### Calculated longitudinal speed of sound, density and Young's modulus for crystals of three elements

Below are the longitudinal speed of sound, density and Young's modulus of 11 crystals of three elements. All values were calculated with r2SCAN using VASP.

```
crystal         structure  longitudinal speed of sound (km/s)  density (g/cm³)  Young's modulus (GPa)
K2ICl              P4/mmm                                3.11             2.58                   19.9
Sr3SnO              Pm-3m                                4.60             4.83                   94.0
CaSnSe2            P4/mmm                                4.37             4.90                   76.6
BaSrPb4              P2/m                                2.65             7.98                   43.5
AlGaO3                R3c                                8.95             5.30                  340.4
ZrTaC2               R-3m                                7.40            10.24                  500.6
Ti2N2O             I4/mmm                                8.62             3.28                  128.3
CaPbF4             P4/mmm                                4.66             5.83                   87.1
Hf3AlN               Cmcm                                5.19            11.58                  268.7
Nb6SiPb              Pm-3                                5.35             9.07                  168.2
LaCuO3   cubic perovskite                                6.63             7.33                  249.2
```

Of the crystals in the table, AlGaO3 has the highest longitudinal speed of sound, at 8.95 km/s, and BaSrPb4 the lowest, at 2.65 km/s. On the whole, the longitudinal speed of sound follows the Young's modulus upward, although some crystals may not fit the trend.

Compare Hf3AlN with Ti2N2O. The Young's modulus is higher for Hf3AlN (268.7 GPa against 128.3 GPa), but the longitudinal speed of sound of Hf3AlN is lower (5.19 km/s against 8.62 km/s). If we take only the 4 crystals that contain oxygen, their mean longitudinal speed of sound is 7.20 km/s, while the rest of the table averages 4.68 km/s.